A computational survey of defect formation energy and maximum gap near the Fermi level in point defects in crystals that contain tin

This table collects PBEsol results for the defect formation energy and maximum gap near the Fermi level of 8 point defects in crystals that contain tin. I performed the calculations with VASP.

| crystal | crystal structure | defect | defect formation energy (eV) | max. gap near the Fermi level (eV) |
|---|---|---|---|---|
| SnSiO4 | Cmmm | Si vacancy, +1.5% biaxial strain in the (010) plane, cell of 23 atoms | 13.0 | 1.905 |
| SnO2 | I4_1/amd | Sn vacancy, cell of 29 atoms | 12.3 | 1.348 |
| CdSnO3 | C2/m | Sn vacancy, cell of 29 atoms | 10.3 | 0.420 |
| HfSi2SnO8 | I-4m2 | O vacancy (3-fold site), cell of 35 atoms | 5.2 | 1.962 |
| Si3SnO8 | Cmmm | H interstitial, cell of 25 atoms | 2.8 | 3.444 |
| SiGe3Sn2N8 | C2/m | N vacancy (next to 1 Ge, 1 Si and 2 Sn), cell of 27 atoms | 1.9 | 0.323 |
| Zn4SiSnO8 | I-4 | H interstitial, cell of 29 atoms | 0.4 | 1.573 |
| Mg2SiSnAs4 | C2 | Si-on-Sn antisite, −3% biaxial strain in the (110) plane, cell of 32 atoms | −0.1 | 1.069 |

The maximum gap near the Fermi level does not follow the defect formation energy in any clear way here. In terms of defect formation energy, the Si vacancy in SnSiO4 (13.0 eV) and the Si-on-Sn antisite in Mg2SiSnAs4 (−0.1 eV) mark the two ends of the set. Here the defects carry no charge, and atoms removed or added are exchanged with the pure elements.